Density of states near the Fermi level and distance to the site's neighbours of point defects in crystals that contain germanium

This table reports calculated density of states near the Fermi level and distance to the site's neighbours for 12 point defects in crystals that contain germanium. The calculations were made with PBEsol in GPAW.

```
crystal    crystal structure                                                              defect  DOS within 0.4 eV of the Fermi level (states/eV per atom)  mean distance to neighbours (Å)
VGe3                   Pm-3n                                                            12.5% Hf                                                      0.687                             2.92
Si2Ge3C                 P3m1                                                            8.33% Al                                                      0.142                             2.37
Ge3Sn                   P3m1                                                             16.7% P                                                      0.193                             2.52
Ge3C                   P-4m2                                           B-doped, cell of 32 atoms                                                      0.112                             2.11
Si3GeSnC3               P3m1                                          Sb-doped, cell of 32 atoms                                                      0.183                             2.23
Si4Ge3C                 Amm2                                          Sb-doped, cell of 32 atoms                                                      0.155                             2.51
Si4GeC                  P3m1  Bi-doped, −2% biaxial strain in the (0001) plane, cell of 24 atoms                                                      0.226                             2.61
Si5Ge6Pb                P3m1                                                            6.67% Bi                                                      0.170                             2.74
SrPtGe3                 I4mm                                                              20% Ca                                                      0.317                             3.38
Si2Ge3Sn                P3m1                                          Ga-doped, cell of 24 atoms                                                      0.097                             2.43
Ge7SnC4                   Cm                                                              25% Ga                                                      0.186                             2.37
Si2GeC                Pmn2_1                                                            6.25% In                                                      0.092                             2.24
```

A larger distance to the site's neighbours usually goes together with a higher density of states near the Fermi level in this table. Compared with Sb-doped Si3GeSnC3, Ga-doped Si2Ge3Sn has a larger distance to the site's neighbours, 2.43 Å against 2.23 Å. Its density of states near the Fermi level, however, is lower: 0.097 states/eV per atom for Ga-doped Si2Ge3Sn and 0.183 states/eV per atom for Sb-doped Si3GeSnC3. Taking the 7 crystals that contain silicon as a group, I obtain a mean density of states near the Fermi level of 0.152 states/eV per atom, against 0.299 states/eV per atom for all other entries. At 0.687 states/eV per atom, the density of states near the Fermi level of VGe3 with 12.5% Hf is the highest in the set. The lowest density of states near the Fermi level belongs to Si2GeC with 6.25% In, with 0.092 states/eV per atom.